## Point defects in crystals that contain gold: density of states near the Fermi level and distance to the site's neighbours

The table below gives the density of states near the Fermi level and distance to the site's neighbours of 13 point defects in crystals that contain gold, calculated with r2SCAN in the unnamed plane-wave code.

```
crystal      crystal structure                      defect  DOS within 0.4 eV of the Fermi level (states/eV per atom)  mean distance to neighbours (Å)
Li2AuP                P6_3/mmc                    12.5% Mg                                                      0.101                            2.560
Ca3Au3Sb2P                 P-6                     16.7% S                                                      0.139                            3.089
Zn5Au                    P-62m                      20% Al                                                      0.161                            2.767
Cu5Au2Pd                P4/mmm                      25% Hg                                                      0.260                            2.695
Au5Sn                      R32  Hf-doped, cell of 24 atoms                                                      0.323                            2.950
Cu5Au3Sn8                 P2/m  Pb-doped, cell of 32 atoms                                                      0.333                            2.870
In3Au4Sn3                 P3m1  Cu-doped, cell of 30 atoms                                                      0.342                            2.745
In3Au2Sn                   R3m  Bi-doped, cell of 24 atoms                                                      0.344                            2.943
In2Au             antifluorite                    12.5% Ag                                                      0.357                            2.850
CuAgAu3Sn3                  Pm                    16.7% Cd                                                      0.370                            2.867
Au                         fcc  Zr-doped, cell of 27 atoms                                                      0.373                            2.906
Cu2AuPd6Sn3               Pmmm                    12.5% Ga                                                      0.433                            2.806
Ni3Au3Sn2                 R-3m                    8.33% Zn                                                      0.453                            2.663
```

The highest density of states near the Fermi level in the table belongs to Ni3Au3Sn2 with 8.33% Zn, at 0.453 states/eV per atom, and the lowest to Li2AuP with 12.5% Mg, at 0.101 states/eV per atom. No clear trend links the distance to the site's neighbours to the density of states near the Fermi level in the data shown. Taking only the 7 crystals that contain tin, the density of states near the Fermi level averages 0.371 states/eV per atom. The remaining crystals average 0.232 states/eV per atom.